# Point defects in crystals that contain tin: maximum shift of a host atom and gap between filled and empty levels from calculation

For 12 point defects in crystals that contain tin, the maximum shift of a host atom and gap between filled and empty levels were calculated with r2SCAN+D3(BJ) in VASP 6.6.1, and the table gathers the results.

```
crystal	crystal structure	defect	max. shift of a host atom (Å)	gap between filled and empty levels (eV)
TiSnSeS3	P3m1	Se-on-Sn antisite, cell of 24 atoms	0.049	0.506
MgSn3O4	I4mm	Sn-on-Mg antisite, cell of 32 atoms	0.065	1.255
HfSnS4	P-3m1	S-on-Sn antisite, cell of 24 atoms	0.085	1.359
HfSnSe3S	P3m1	S-on-Hf antisite, cell of 24 atoms	0.112	0.793
SnSeS	P3m1	S-on-Sn antisite (site 3 of 4), cell of 36 atoms	0.115	0.936
Sn4SeS7	Cm	O interstitial, cell of 25 atoms	0.401	0.920
Hf2Sn2Se5S3	P3m1	Hf interstitial, cell of 37 atoms	0.415	0.000
TiSnSe2S2	P3m1	Sn-on-Se antisite (next to 3 Sn), cell of 24 atoms	0.426	0.000
PtSnS4	P-3m1	Pt vacancy, cell of 23 atoms	0.849	0.613
SnSe2	CdI2 type	Sn vacancy, cell of 26 atoms	0.937	0.356
BaSnF4	P4/nmm	F vacancy (next to 4 Ba), cell of 23 atoms	1.047	0.000
GeSnS4	P3m1	Sn vacancy, cell of 23 atoms	1.184	0.279
```

- In most rows, gap between filled and empty levels and maximum shift of a host atom pull in opposite directions: a larger gap between filled and empty levels usually comes with a smaller maximum shift of a host atom.
- One pair that goes against it is the S-on-Sn antisite in SnSeS and the Se-on-Sn antisite in TiSnSeS3. Although the S-on-Sn antisite in SnSeS has the larger gap between filled and empty levels, 0.936 eV compared with 0.506 eV, its maximum shift of a host atom of 0.115 Å is larger than the 0.049 Å of the Se-on-Sn antisite in TiSnSeS3.
- The largest maximum shift of a host atom in the table belongs to the Sn vacancy in GeSnS4, at 1.184 Å, and the smallest maximum shift of a host atom to the Se-on-Sn antisite in TiSnSeS3, at 0.049 Å.